**Computed data for crystals that contain nitrogen: minimum optical phonon frequency, bulk modulus, elastic constant C44 and shear modulus**

We calculated the minimum optical phonon frequency, bulk modulus, elastic constant C44 and shear modulus of 9 crystals that contain nitrogen with SevenNet-0 in SevenNet. The table collects the results.

| crystal | min. optical phonon at Γ (cm⁻¹) | bulk modulus (GPa) | C44 (GPa) | shear modulus (GPa) |
|---|---|---|---|---|
| Zr2HfCN2 (I4mm) | 103.58 | 242.1 | 94.7 | 117 |
| Y4AlN5 (I4/mmm) | -341.93 | 161.0 | 94.8 | 95 |
| MgSc2N2F2 (F-43m) | 73.80 | 96.4 | 36.6 | 30 |
| ZrTaVN3 (P-6) | 91.86 | 239.8 | 48.1 | 58 |
| VMo2N3 (P-6m2) | 80.44 | 303.8 | 60.3 | 98 |
| TiMo2CN2 (P-6m2) | 110.80 | 309.1 | 79.5 | 99 |
| CrMo2N (P6_3/mmc) | 11.15 | 269.4 | 4.7 | 27 |
| Hf2TeN2 (P-3m1) | 78.20 | 146.2 | 56.2 | 50 |
| ScAl2InN4 (P-42m) | 165.87 | 167.3 | 93.4 | 70 |

Among these crystals, Y4AlN5 has the highest elastic constant C44, at 94.8 GPa, and CrMo2N the lowest elastic constant C44, at 4.7 GPa. The crystals with a higher shear modulus mostly also have a higher elastic constant C44. Compared with ScAl2InN4, VMo2N3 has the higher shear modulus (98 GPa against 70 GPa), yet its elastic constant C44 is lower, at 60.3 GPa against 93.4 GPa. TiMo2CN2 is a further exception: its shear modulus is higher than that of Y4AlN5 (99 GPa vs. 95 GPa), yet its elastic constant C44 is lower than that of Y4AlN5 (79.5 GPa vs. 94.8 GPa). A negative entry corresponds to an imaginary phonon frequency, and hence to a structure that is not stable in this form.